Computed volume per atom, density and formation energy for crystals of space group P3m1 that contain phosphorus

Here we summarize MACE-MPA-0 calculations in MACE 0.3.16 of the volume per atom, density and formation energy for 11 crystals of space group P3m1 that contain phosphorus. The column with the mean atomic mass needs no calculation, since it follows from the formula.

```
crystal,volume per atom (Å³),density (g/cm³),mean atomic mass (u),formation energy (eV/atom)
FeMoAsP,13.9,7.681,64.42,-0.343
TiMnAsP,15.5,5.581,52.18,-0.675
Ga6AsP2N3,16.5,5.010,49.77,-0.210
TaCrP2,17.6,6.937,73.72,-0.022
InB5Sb4P2,18.6,5.338,59.82,0.269
In3AsPN,23.6,5.441,77.39,0.006
AlGaIn2P4,23.7,3.939,56.28,-0.344
GaInP2,23.9,4.290,61.62,-0.293
Ga3SbAsP,24.6,4.913,72.80,-0.266
AlIn5As2P4,26.5,4.564,72.90,-0.274
AlIn2Sb2P,30.4,4.829,88.52,-0.164
```

Of all the crystals listed, FeMoAsP has the highest density (7.681 g/cm³) and AlGaIn2P4 the lowest (3.939 g/cm³). In general, crystals with a higher density have a smaller volume per atom, although the relation is only approximate. Compare AlIn2Sb2P and AlGaIn2P4. The density is higher for AlIn2Sb2P (4.829 g/cm³ against 3.939 g/cm³), but the volume per atom of AlIn2Sb2P is larger (30.4 Å³ against 23.7 Å³), contrary to the trend. Although the atoms of AlIn2Sb2P take up more room than those of AlGaIn2P4, AlIn2Sb2P is denser. This is because its mean atomic mass is higher, 88.52 u compared with 56.28 u. The 6 crystals that contain indium have a mean density of 4.734 g/cm³, and the others one of 6.024 g/cm³. Calculations of this kind do not show whether all of these crystals can be made. Some of them exist only on paper.